Net spin moments per atom for a set of crystals that contain manganese

The table below lists the net spin moments per atom of 6 crystals that contain manganese, calculated with HSE06 in Quantum ESPRESSO. All structures used here had first been relaxed with PBEsol. The mean atomic mass follows from the formula, so it is not a calculated result.

| crystal | net moment per atom (μB) | mean atomic mass (u) |
|---|---|---|
| CsNaMnH6 (F-43m) | 0.333 | 24.10 |
| CsKMnH6 (F-43m) | 0.333 | 25.89 |
| CsMnF3 (cubic perovskite) | 1.000 | 48.97 |
| MnCdB4H16 (Cmm2) | 0.227 | 10.31 |
| Ba2MnWO6 (Fm-3m) | 0.500 | 60.94 |
| CsRbMnH6 (F-43m) | 0.333 | 31.04 |

Of all entries, MnCdB4H16 has the smallest net spin moment per atom at 0.227 μB, and CsMnF3 the largest at 1.000 μB. Crystals with a higher mean atomic mass mostly also have a larger net spin moment per atom. For Ba2MnWO6 (mean atomic mass 60.94 u, net spin moment per atom 0.500 μB) and CsMnF3 (mean atomic mass 48.97 u, net spin moment per atom 1.000 μB), the tendency fails: the higher mean atomic mass belongs to Ba2MnWO6, yet its net spin moment per atom is smaller.